**Calculated minimum optical phonon frequency and elastic constant C13 for crystals of space group I4/mmm**

What follows is a table of minimum optical phonon frequency and elastic constant C13 for 10 crystals of space group I4/mmm, computed with MACE-MPA-0 in MACE 0.3.16. Unlike the other columns, the mean atomic mass is simply worked out from the formula and is not a computed result.

| crystal | min. optical phonon at Γ (cm⁻¹) | mean atomic mass (u) | C13 (GPa) |
|---|---|---|---|
| Fe2CoNi2 | 155.13 | 58 | 164.1 |
| NiRu2 | 148.70 | 87 | 188.5 |
| V7Ni | 142.20 | 52 | 157.4 |
| Hf3C2N | 129.37 | 96 | 148.8 |
| Ti4TaC5 | 123.83 | 43 | 119.1 |
| Nb2Se5 | -48.72 | 83 | 22.4 |
| Li2Ta2PbO7 | -66.41 | 58 | 72.4 |
| Al2TeO2 | -78.13 | 43 | 15.2 |
| Sr4N2O | -80.08 | 56 | 18.4 |
| Al2SeO2 | -136.73 | 33 | 25.7 |

NiRu2 has the highest elastic constant C13 in the table, at 188.5 GPa. The lowest elastic constant C13 belongs to Al2TeO2, at 15.2 GPa. There is a tendency for a higher minimum optical phonon frequency to go with a higher elastic constant C13. It is a tendency, not a strict rule. The tendency does not hold for Al2TeO2 and Al2SeO2. Although Al2TeO2 has a higher minimum optical phonon frequency (-78.13 cm⁻¹ against -136.73 cm⁻¹), its elastic constant C13 (15.2 GPa) is lower than that of Al2SeO2 (25.7 GPa). One point about the table: the negative entries are imaginary frequencies, written with a minus sign. If any are present, the structure is not stable in its current form.